Calculated values of gap between filled and empty levels, change in volume per atom and distance to the site's neighbours are given below for 7 point defects in crystals that contain caesium. All were obtained with r2SCAN in the unnamed code.

| crystal | crystal structure | defect | gap between filled and empty levels (eV) | change in volume (%) | mean distance to neighbours (Å) |
|---|---|---|---|---|---|
| CsIO3 | R3m | P-doped, cell of 45 atoms | 0.934 | 4.02 | 2.36 |
| CsCSN | Pnma | 25% Sb | 0.458 | 6.22 | 2.08 |
| CsFeS2 | Immm | N-doped, cell of 32 atoms | 0.232 | -2.13 | 1.76 |
| CsCrS2 | R-3m | Br-doped, cell of 28 atoms | 0.071 | 2.56 | 2.76 |
| Cs2MnTe2 | C2/c | Ba-doped, cell of 30 atoms | 0.000 | -2.17 | 3.87 |
| CsCuC2 | P4_2/mmc | N-doped, cell of 32 atoms | 0.000 | -1.04 | 1.19 |
| Cs2PdC2 | P-3m1 | B-doped, cell of 30 atoms | 0.000 | 1.44 | 1.41 |

Crystals with a larger change in volume per atom tend to have a larger gap between filled and empty levels as well, though not without exceptions. One departure from this is found for B-doped Cs2PdC2 compared with N-doped CsFeS2. The change in volume per atom is larger for B-doped Cs2PdC2 (1.44 % against -2.13 %), but the gap between filled and empty levels is smaller (0.000 eV against 0.232 eV).